### Crystals that contain gallium: minimum optical phonon frequency, elastic constant C11, bulk modulus and formation energy

The table holds calculated minimum optical phonon frequency, elastic constant C11, bulk modulus and formation energy of 14 crystals that contain gallium. Method: PET-OMAD-S. Program: UPET 0.3.1.

```
crystal             min. optical phonon at Γ (cm⁻¹)  C11 (GPa)  bulk modulus (GPa)  formation energy (eV/atom)
SrLi3GaTe4 (P-43m)                            50.24      46.32                30.9                     -0.7108
AlGa3InSb5 (R3m)                              28.27      84.01                46.7                     -0.1006
Ga2InSb2As (I-4m2)                            38.49      84.56                49.3                     -0.1262
Ga4Bi2SbP (I-42m)                             47.54      71.78                49.5                     -0.0586
GaIn2Sb2P (I-4m2)                             44.88      89.43                50.1                     -0.1065
Ga5SbAs2P2 (I-4m2)                            51.31     122.07                65.5                     -0.2811
LiGaC (P6_3/mmc)                              74.63     278.52                81.1                      0.2364
Ga3Cu2 (P-3m1)                                76.18     103.61                83.7                     -0.0598
LiGa2Ru (Heusler)                            166.55     131.53               118.1                     -0.3430
GaB3P4 (P-43m)                               173.30     234.18               135.8                     -0.2354
Ga2In3AsN6 (P3m1)                             47.23     200.21               136.3                     -0.0006
Ga2In5N7 (R3m)                                40.00     225.55               139.5                     -0.1216
Al3Ga2BN6 (P3m1)                              94.41     286.57               203.7                     -0.9945
AlGa2BN4 (P3m1)                              111.95     292.01               210.8                     -0.7589
```

- The bulk modulus is highest for AlGa2BN4 (210.8 GPa) and lowest for SrLi3GaTe4 (30.9 GPa).
- Crystals with a higher elastic constant C11 mostly have a higher bulk modulus as well.
- LiGaC and Ga2In3AsN6 break the trend. The elastic constant C11 is higher for LiGaC (278.52 GPa) than for Ga2In3AsN6 (200.21 GPa). The bulk modulus is lower for LiGaC (81.1 GPa) than for Ga2In3AsN6 (136.3 GPa).
- Of the crystals in the table, 3 contain boron. Mean bulk modulus of this group: 183.4 GPa. Mean bulk modulus of the others: 77.3 GPa.